**Mean nearest-neighbour distance, refractive index and density for a set of crystals that contain titanium**

The table below lists the mean nearest-neighbour distance, refractive index and density of 6 crystals that contain titanium, calculated with PBE in Quantum ESPRESSO.

| crystal | structure | mean nearest-neighbour distance (Å) | long-wavelength refractive index | density (g/cm³) |
|---|---|---|---|---|
| BaTiO3 | cubic perovskite | 2.180 | 2.594 | 5.929 |
| BaSrTi2O6 | Fm-3m | 2.157 | 2.551 | 5.468 |
| SrTiO3 | cubic perovskite | 2.132 | 2.509 | 4.988 |
| BaTi2PbO6 | Amm2 | 2.022 | 2.479 | 6.704 |
| BaCaTi2O6 | Amm2 | 2.022 | 2.369 | 4.837 |
| HfTiO4 | I4_1md | 1.983 | 2.451 | 6.835 |

- By and large, refractive index increases along with mean nearest-neighbour distance across these crystals.
- One exception: BaCaTi2O6 has the larger mean nearest-neighbour distance (2.022 Å against 1.983 Å for HfTiO4), yet its refractive index (2.369) is lower than that of HfTiO4 (2.451).
- The largest mean nearest-neighbour distance in the table belongs to BaTiO3 (2.180 Å), the smallest to HfTiO4 (1.983 Å).